For 13 point defects in crystals that contain silicon, we worked out the defect formation energy and outward shift of the neighbours. The method was LDA, and the program was CP2K. The table shows the values.

| crystal | crystal structure | defect | defect formation energy (eV) | mean outward shift of neighbours (Å) |
|---|---|---|---|---|
| SiGe5N8 | I-4 | Si-on-Ge antisite (site 1 of 2), cell of 28 atoms | -2.3 | -0.1 |
| Si2GeC | P6_3mc | Si-on-C antisite, cell of 32 atoms | -0.3 | 0.3 |
| Si5Ge3SnC3 | Cm | Si vacancy (site 1 of 5), cell of 23 atoms | 2.2 | 0.2 |
| SnSiO4 | I4_1/amd | Si-on-Sn antisite, cell of 36 atoms | -0.5 | 0.0 |
| Si3Sn | R3 | Sn vacancy (site 3 of 3), cell of 23 atoms | 3.1 | -0.6 |
| Si4Ge3Sn | P3m1 | Si vacancy (site 4 of 4), cell of 31 atoms | 2.5 | -0.1 |
| Ca6SiBiN2 | Fm-3m | Ca vacancy, cell of 39 atoms | 4.1 | 0.1 |
| Si3Ge | Pmn2_1 | Ge vacancy, cell of 31 atoms | 3.7 | -0.4 |
| SiGe9 | I-4 | Ge-on-Si antisite, cell of 40 atoms | 0.0 | 0.0 |
| SiGe4Sn | Cm | Sn-on-Ge antisite (site 8 of 8), cell of 36 atoms | 0.2 | 0.1 |
| Mg4SiGe | P4/mmm | Ge-on-Si antisite, cell of 24 atoms | -0.5 | 0.0 |
| Si2Ge3Sn | I-4m2 | Sn-on-Si antisite, +1% biaxial strain in the (001) plane, cell of 54 atoms | 0.0 | 0.1 |
| SiGeSn | P3m1 | Si vacancy (next to 3 Si and 1 Sn), cell of 23 atoms | 1.6 | -0.5 |

For these crystals, the outward shift of the neighbours does not follow the defect formation energy in any clear way. The highest defect formation energy belongs to the Ca vacancy in Ca6SiBiN2, with 4.1 eV. The lowest defect formation energy belongs to the Si-on-Ge antisite in SiGe5N8, with -2.3 eV.

We only look at neutral defects. Their energies refer to exchange of atoms with the pure elements.